**Calculated effective hole mass and minimum direct gap of crystals of three elements**

Below, 11 crystals of three elements are listed together with their effective hole mass and minimum direct gap, which were obtained from RPBE calculations in VASP 6.6.1. Relaxation of the crystal structures was carried out earlier with PBE. The values of mean atomic mass were obtained from the formula, not from the calculations.

```
crystal  structure  mean atomic mass (u)  hole mass (mₑ)  minimum direct gap (eV)
AuReO4      I4_1/a                    75            2.19                    1.601
ScInO3         R3c                    42            1.87                    2.800
ScAlO3         R3c                    24            1.12                    4.850
NbBiO4       I-4m2                    61            0.80                    1.881
SiGe5N8       R-3m                    36            0.79                    2.111
ZnSiS3         R3c                    38            0.67                    0.500
AlGaS3         R3c                    39            0.65                    1.609
Si4PbC5        R3m                    38            0.61                    0.991
Y2InN3      I4/mmm                    56            0.37                    0.892
Cd2SeS          Cm                    84            0.29                    0.911
GaAlSb2         Cm                    85            0.09                    0.572
```

Where the effective hole mass is larger, the minimum direct gap is mostly larger too. This tendency is not followed by AuReO4 and SiGe5N8. Although AuReO4 has the larger effective hole mass (2.19 mₑ, compared with 0.79 mₑ for SiGe5N8), its minimum direct gap of 1.601 eV is smaller than the 2.111 eV of SiGe5N8. Averaged over the 4 crystals that contain oxygen, the effective hole mass is 1.50 mₑ, while the remaining crystals average 0.50 mₑ. The smallest effective hole mass was calculated for GaAlSb2 and the largest for AuReO4, with values of 0.09 mₑ and 2.19 mₑ respectively.